This section looks at 18 crystals of two elements. For each of them, the density and volume per atom were calculated with PBE, using VASP.

| crystal | density (g/cm³) | volume per atom (Å³) |
|---|---|---|
| BeAu (rock salt) | 11.96 | 14.3 |
| YB3 (Pmma) | 4.48 | 11.2 |
| Al2Si (I4/mmm) | 2.83 | 16.0 |
| ZrF (Cccm) | 5.64 | 16.2 |
| Mg2B3 (R-3m) | 2.37 | 11.3 |
| Ta2W (C2/m) | 17.31 | 17.4 |
| CaS3 (I4/mmm) | 2.88 | 19.6 |
| Ca2C (P222) | 1.60 | 31.9 |
| Cu4Sn (Pm-3m) | 5.57 | 22.2 |
| Ta3Cd (P6/mmm) | 14.21 | 19.1 |
| CdF2 (P1) | 5.20 | 16.0 |
| Zr2Si (R-3m) | 5.37 | 21.7 |
| Si3Ge (P-4m2) | 3.08 | 21.2 |
| WSi2 (P6_422) | 9.75 | 13.6 |
| NaTe2 (C2/m) | 4.54 | 33.9 |
| MnO (P6_3/mmc) | 5.29 | 11.1 |
| Zr3Nb (Pm-3n) | 7.00 | 21.7 |
| LuY2 (cubic Laves) | 5.92 | 33.0 |

Comparing the density with the volume per atom does not show a clear pattern in this table. Density can be found by dividing the mean atomic mass by the volume per atom. If the mass is given in u and the volume in Å³, the result is multiplied by 1.6605 to convert it to g/cm³. It is common for PBE to give slightly too large volumes, and as a result slightly too low densities.